**Calculated shear modulus, Debye temperature, longitudinal speed of sound and density of crystals that contain sulfur**

For 7 crystals that contain sulfur, the shear modulus, Debye temperature, longitudinal speed of sound and density were calculated with PBEsol, using GPAW, and the results are collected in the table. The calculations describe each crystal as given, but they do not tell whether all of them can be made. Some of them exist only on paper.

| crystal | structure | shear modulus (GPa) | elastic Debye temperature (K) | longitudinal speed of sound (km/s) | density (g/cm³) |
|---|---|---|---|---|---|
| Pb2SeS | P4/mmm | 30 | 214.63 | 3.46 | 8.08 |
| PbS | NiAs type | 26 | 208.84 | 3.49 | 7.66 |
| Mg3CdTe2SeS | Pmm2 | 14 | 204.47 | 3.98 | 3.97 |
| Lu2CdS4 | spinel | 24 | 236.54 | 4.19 | 5.97 |
| Lu2ZnS4 | spinel | 33 | 279.80 | 4.51 | 5.91 |
| CdSiCS | P3m1 | 64 | 477.40 | 6.45 | 4.97 |
| Al4SeC2S | I-4 | 63 | 586.91 | 7.84 | 3.18 |

In the density column, the top value is found for Pb2SeS and the bottom value for Al4SeC2S, 8.08 g/cm³ and 3.18 g/cm³ respectively. Crystals with a higher density tend to have a lower longitudinal speed of sound. Lu2ZnS4 and Mg3CdTe2SeS go against this tendency: Lu2ZnS4 has the higher density (5.91 g/cm³ against 3.97 g/cm³), yet its longitudinal speed of sound is higher, 4.51 km/s against 3.98 km/s.